### Calculated ionisation energy, mean nearest-neighbour distance and minimum direct gap of films that contain arsenic

Each row gives the calculated ionisation energy, mean nearest-neighbour distance and minimum direct gap for one of 7 films that contain arsenic. The calculations used PBEsol, run in Quantum ESPRESSO 7.5.

```
crystal,crystal structure,film,ionisation energy (eV),mean nearest-neighbour distance (Å),minimum direct gap (eV)
Al2AsP(110),Pmn2_1,6.8 Å,5.583,2.34,1.734
Al4As3P(10-10),–,"14 Å, P at the surface",5.493,2.40,1.629
Al3GaInAs5(100),Imm2,4.1 Å,5.224,2.42,1.535
AlGa3As2P2(010),Cm,7.9 Å,5.263,2.36,1.496
Al3In2As3P2(11-20),R3m,8.1 Å,5.341,2.42,1.470
InAs(110),zinc blende,6.4 Å,4.905,2.63,0.848
CdAs(001),Pbca,8.0 Å,4.659,2.54,0.779
```

At the two ends of the range in mean nearest-neighbour distance stand InAs(110), with 2.63 Å, and Al2AsP(110), with 2.34 Å. Crystals with a larger mean nearest-neighbour distance tend to have a smaller minimum direct gap. Compare Al4As3P(10-10) and AlGa3As2P2(010). The mean nearest-neighbour distance is larger for Al4As3P(10-10) (2.40 Å) than for AlGa3As2P2(010) (2.36 Å), while the minimum direct gap is larger for Al4As3P(10-10) (1.629 eV) than for AlGa3As2P2(010) (1.496 eV).